## Calculated defect formation energy, outward shift of the neighbours and maximum shift of a host atom of scandium vacancies

For 12 scandium vacancies, we collect here the defect formation energy, outward shift of the neighbours and maximum shift of a host atom as obtained from SevenNet-0 calculations carried out in SevenNet.

| crystal | crystal structure | defect | defect formation energy (eV) | mean outward shift of neighbours (Å) | max. shift of a host atom (Å) |
|---|---|---|---|---|---|
| ScIn3 | Cu3Au type | Sc vacancy, cell of 31 atoms | 0.223 | 0.0 | 0.04 |
| Lu3ScS4 | Pm-3m | Sc vacancy, cell of 31 atoms | 0.628 | 0.0 | 0.02 |
| YScCo4B4 | P4/mmm | Sc vacancy, cell of 39 atoms | 4.361 | 0.0 | 0.06 |
| ScInN2 | R-3m | Sc vacancy, cell of 27 atoms | 5.765 | 0.2 | 0.18 |
| Sc5In2N7 | C2/m | Sc vacancy (site 2 of 3), cell of 41 atoms | 6.258 | 0.2 | 0.18 |
| Sc3C2F | P-3m1 | Sc vacancy (6-fold site), cell of 23 atoms | 6.513 | 0.1 | 0.12 |
| Sc5InN6 | P-3m1 | Sc vacancy (site 1 of 3), cell of 35 atoms | 7.126 | 0.2 | 0.17 |
| Sc4InN5 | R-3m | Sc vacancy (site 1 of 2), cell of 29 atoms | 7.196 | 0.2 | 0.17 |
| ScAlN2 | R-3m | Sc vacancy, cell of 27 atoms | 7.907 | 0.1 | 0.11 |
| Sc4GaInN6 | C2/m | Sc vacancy (site 2 of 2), cell of 23 atoms | 7.974 | 0.1 | 0.45 |
| Sc2AlInO6 | R3 | Sc vacancy (site 2 of 2), cell of 39 atoms | 12.443 | 0.2 | 0.26 |
| ScGa2InO6 | R3 | Sc vacancy, cell of 39 atoms | 12.639 | 0.2 | 0.22 |

On the whole, the maximum shift of a host atom is larger where the defect formation energy is higher, although the trend is not strict. Not every pair follows this pattern. Although the Sc vacancy in ScAlN2 has a higher defect formation energy than the Sc vacancy in ScInN2, 7.907 eV versus 5.765 eV, its maximum shift of a host atom of 0.11 Å is smaller than that of the Sc vacancy in ScInN2, which is 0.18 Å.

Although the defect formation energy of the Sc vacancy in ScAlN2 (7.907 eV) is close to that of the Sc vacancy in Sc4GaInN6 (7.974 eV), the maximum shift of a host atom is quite different: 0.11 Å for the Sc vacancy in ScAlN2 against 0.45 Å for the Sc vacancy in Sc4GaInN6. If we separate the 8 crystals that contain indium from the rest, their mean maximum shift of a host atom is 0.21 Å, against 0.08 Å for the others. All defects are taken to be neutral, with energies given for exchange of atoms with the pure elements.